# Maximum atomic spin moment and maximum gap near the Fermi level of point defects in crystals that contain oxygen

With GPAW, the maximum atomic spin moment and maximum gap near the Fermi level were computed at the LDA level for 7 point defects in crystals that contain oxygen, which are collected in the following table. The crystal structures used here had been relaxed beforehand with PBEsol.

| crystal | crystal structure | defect | max. spin moment of an atom (μB) | max. gap near the Fermi level (eV) |
|---|---|---|---|---|
| SiO2 | P4_2/mnm | F interstitial, cell of 25 atoms | 0.371 | 3.93 |
| LaNbO4 | I4_1/a | La vacancy, cell of 23 atoms | 0.272 | 3.72 |
| AlGaO3 | R-3 | Cd-doped, cell of 40 atoms | 0.102 | 3.46 |
| Al2O3 | C2/m | 5.56% N | 0.278 | 3.13 |
| MgZn2O3 | I-4m2 | Zn vacancy, cell of 29 atoms | 0.181 | 1.69 |
| ZrO2 | P4_2/nmc | P-doped, cell of 24 atoms | 0.218 | 1.47 |
| PbTiO3 | P4mm | 25% Ga | 0.281 | 0.99 |

Among the listed crystals, the maximum gap near the Fermi level of the F interstitial in SiO2 is largest and that of PbTiO3 with 25% Ga is smallest, with 3.93 eV and 0.99 eV respectively. No clear relation between the maximum atomic spin moment and the maximum gap near the Fermi level is seen in this table.